Table of computed mean nearest-neighbour distance and net spin moment per atom for films with (11-20) faces that contain tellurium

For 9 films with (11-20) faces that contain tellurium, the table reports the mean nearest-neighbour distance and net spin moment per atom. All entries come from PBEsol calculations that we run in GPAW 26.7.0.

```
crystal          crystal structure   film  mean nearest-neighbour distance (Å)  net moment per atom (μB)
MnCdTe2(11-20)               P-3m1  4.1 Å                               2.8251                     1.250
MnCdTeSe(11-20)                R3m  6.5 Å                               2.5561                     1.250
MnHgTeSe(11-20)               P3m1  6.6 Å                               2.5393                     1.249
MnHgTe2(11-20)                 R3m  6.8 Å                               2.6787                     1.237
ZnCrTe2(11-20)                R-3m  7.9 Å                               2.6746                     0.972
Fe2TeSe(11-20)               P-6m2  3.9 Å                               2.3962                     0.684
CrFeTeSe(11-20)               P3m1  5.8 Å                               2.3869                     0.681
CrCdTeS(11-20)                P3m1  5.7 Å                               2.4303                     0.667
ZnCoTe2(11-20)                 R3m  6.2 Å                               2.4733                     0.482
```

The 4 crystals that contain manganese have a mean net spin moment per atom of 1.247 μB, and the remaining ones a mean net spin moment per atom of 0.697 μB. The mean nearest-neighbour distance and the net spin moment per atom follow a common trend: where the mean nearest-neighbour distance is larger, the net spin moment per atom is usually larger too. One exception is MnHgTe2(11-20): its mean nearest-neighbour distance is larger than that of MnCdTeSe(11-20) (2.6787 Å against 2.5561 Å), yet its net spin moment per atom is smaller (1.237 μB against 1.250 μB).